We calculated maximum shift of a host atom, density of states near the Fermi level and defect formation energy for 6 point defects in crystals that contain carbon. The method was r2SCAN and the program was the unnamed code. The results are collected in the table below.

| crystal | crystal structure | defect | max. shift of a host atom (Å) | DOS within 0.4 eV of the Fermi level (states/eV per atom) | defect formation energy (eV) |
|---|---|---|---|---|---|
| VSiC2 | P3m1 | V interstitial, cell of 49 atoms | 1.3 | 0.42 | 0.967 |
| Si3Ge3SnC | Pmm2 | C vacancy, cell of 31 atoms | 0.6 | 0.21 | 0.662 |
| Si2Ge3C | P3m1 | Ge-on-C antisite, cell of 54 atoms | 0.3 | 0.09 | -2.232 |
| Ta2CN | Cmc2_1 | Ta vacancy, cell of 31 atoms | 0.2 | 0.42 | 4.027 |
| Ta2Nb4C3 | Cm | Nb vacancy (site 3 of 4), cell of 26 atoms | 0.1 | 0.43 | 5.057 |
| Hf2Ti2C3N | R-3m | Hf vacancy, cell of 31 atoms | 0.1 | 0.24 | 8.546 |

It helps to look at a subset. Among the crystals, 3 contain silicon. Their mean maximum shift of a host atom is 0.7 Å, against 0.1 Å for the remaining ones. Most crystals with a larger maximum shift of a host atom have a lower defect formation energy. This is a tendency, not a strict rule. The tendency does not hold everywhere. Take the V interstitial in VSiC2 and the Ge-on-C antisite in Si2Ge3C. The maximum shift of a host atom of the V interstitial in VSiC2 is 1.3 Å and that of the Ge-on-C antisite in Si2Ge3C is 0.3 Å, so the V interstitial in VSiC2 has the larger maximum shift of a host atom. Even so, the defect formation energy of the V interstitial in VSiC2 is higher than that of the Ge-on-C antisite in Si2Ge3C, 0.967 eV compared with -2.232 eV.